Calculations with MS2 in GPAW provided the mean nearest-neighbour distance and density of the 10 crystals of space group P4/mmm in the table.

```
crystal	mean nearest-neighbour distance (Å)	density (g/cm³)
CuAu	2.6925	15.2
CuRh	2.5919	10.9
SnPbTeSe	3.1021	7.3
Sn2Pb2TeSe2S	2.9742	7.1
Zr2CN	2.3132	7.0
LiGa6Pd	2.5864	6.2
CaSnSe2	2.9764	5.0
Na2HI	2.9860	2.6
Mg4SiGe	2.7441	2.6
NaLiH2	2.2179	1.2
```

No clear relation between the density and the mean nearest-neighbour distance is apparent in this table. Of the crystals in the table, SnPbTeSe has the largest mean nearest-neighbour distance (3.1021 Å) and NaLiH2 the smallest mean nearest-neighbour distance (2.2179 Å).